The substitution energy and density of states near the Fermi level of point defects in crystals that contain iridium

We calculated the substitution energy and density of states near the Fermi level for 10 point defects in crystals that contain iridium with PBEsol in the unnamed plane-wave code. The results are given in the table.

| crystal | crystal structure | defect | substitution energy (eV) | DOS within 0.4 eV of the Fermi level (states/eV per atom) |
|---|---|---|---|---|
| Ni2PtIrSi4 | Pm | Al-doped, cell of 32 atoms | 1.617 | 0.30 |
| BaIn9Ir2 | P6/mmm | Sn-doped, cell of 24 atoms | 0.155 | 0.32 |
| Ir3Te4Se4 | P-1 | S-doped, cell of 33 atoms | 0.117 | 0.35 |
| TiIrO4 | Cmmm | In-doped, cell of 24 atoms | -1.663 | 0.36 |
| Sc4Ir7Si6 | Im-3m | Hf-doped, cell of 34 atoms | 0.096 | 0.42 |
| IrO2 | P4_2/mnm | Be-doped, cell of 24 atoms | -2.575 | 0.43 |
| HfTiIr2Si4 | Pm | Pd-doped, cell of 32 atoms | -0.068 | 0.50 |
| Ti2Al2Cu2PtIr | P-4m2 | Si-doped, cell of 32 atoms | 0.350 | 0.50 |
| IrRuSi2 | P4/mmm | Ni-doped, cell of 32 atoms | -0.397 | 0.57 |
| Ir3W | P6_3/mmc | Co-doped, cell of 24 atoms | 0.380 | 0.58 |

In this set, the density of states near the Fermi level ranged from 0.30 states/eV per atom for Al-doped Ni2PtIrSi4 to 0.58 states/eV per atom for Co-doped Ir3W. In this table, the substitution energy and the density of states near the Fermi level showed no clear relation to each other.

The defects were neutral, and their energies were for atoms exchanged with the pure elements.